Calculated formation energies for crystals that contain germanium

Here are 7 crystals that contain germanium with their formation energies. The values come from PBE calculations run in VASP. Mean atomic mass is just worked out from the formula, so it isn't a computed result like the other columns.

| crystal | structure | mean atomic mass (u) | formation energy (eV/atom) |
|---|---|---|---|
| BaSrGe2O6 | P4/mmm | 46.6 | -2.114 |
| Si4Ge3SnC2 | Cm | 47.3 | 0.285 |
| Zr2HfMn2Ge6 | Pmmn | 82.4 | -0.428 |
| Si3Ge8SnPb2 | Cm | 85.6 | 0.151 |
| GeSn | P2 | 95.7 | 0.162 |
| PtIrSiGe | P2_1/m | 122.0 | -0.580 |
| BaWGe | P4/nmm | 131.3 | -0.126 |

Si4Ge3SnC2 has the highest formation energy in the table (0.285 eV/atom), and BaSrGe2O6 has the lowest formation energy (-2.114 eV/atom). As far as this table goes, the mean atomic mass doesn't follow the formation energy in any consistent way. The 3 crystals that contain tin have a mean formation energy of 0.199 eV/atom. The rest come to -0.812 eV/atom. Keep in mind that calculations like these don't tell you whether all of these crystals can actually be made. Some of them exist only on paper.